# Calculated defect formation energy and gap between filled and empty levels for point defects in crystals that contain aluminium

Calculated values of defect formation energy and gap between filled and empty levels follow for 8 point defects in crystals that contain aluminium. Method: PBEsol. Program: VASP.

| crystal | crystal structure | defect | defect formation energy (eV) | gap between filled and empty levels (eV) |
|---|---|---|---|---|
| Al2GaN3 | P3m1 | Ga-on-Al antisite (site 1 of 2), cell of 24 atoms | 1.75 | 2.9 |
| AlGa2InO6 | Cm | O vacancy (next to 2 Ga and 1 In), cell of 29 atoms | 3.04 | 1.9 |
| AlIn3N4 | P-43m | Al-on-In antisite, cell of 32 atoms | -2.64 | 0.5 |
| AlGaIn2Sb4 | P-4m2 | In-on-Ga antisite, cell of 32 atoms | 0.06 | 0.1 |
| TaAlO4 | C2/m | Al vacancy, cell of 35 atoms | 13.19 | 0.0 |
| Sc7AlN8 | P2/m | N vacancy (site 1 of 4), cell of 31 atoms | 3.72 | 0.0 |
| AlGa2AsP2 | Cm | Ga vacancy (next to 2 As and 2 P), cell of 35 atoms | 3.93 | 0.0 |
| GaAlN2 | Cm | Al interstitial, cell of 37 atoms | 7.29 | 0.0 |

Sorting by defect formation energy roughly reverses the order by gap between filled and empty levels. A higher defect formation energy mostly means a smaller gap between filled and empty levels. An exception: the Ga-on-Al antisite in Al2GaN3 has a higher defect formation energy than the Al-on-In antisite in AlIn3N4 (1.75 eV, -2.64 eV), but a larger gap between filled and empty levels (2.9 eV, 0.5 eV). Each defect is neutral. Its energy counts atoms as exchanged with the pure elements.